Below are 7 crystals that contain gallium with their band gap and effective electron mass. The values come from calculations with PBEsol, run in CP2K. The crystal structures used here were relaxed beforehand with r2SCAN. The band gaps here are from PBEsol. They are usually smaller than measured gaps.

```
crystal          band gap (eV)  electron mass (mₑ)
AlGaI6O18 (P3)            3.21                0.77
GaPbBO4 (Pnma)            3.10                0.70
ScAlGa2N4 (Pm)            2.66                0.27
Ga2O3 (Pbcn)              2.29                0.20
Ga2O3 (P-3m1)             2.22                0.26
GaCuW2O8 (C2/c)           0.77                1.76
Sc5GaN6 (Amm2)            0.70                0.48
```

The band gap ranges from 0.70 eV for Sc5GaN6 to 3.21 eV for AlGaI6O18. The effective electron mass does not follow the band gap in any clear way.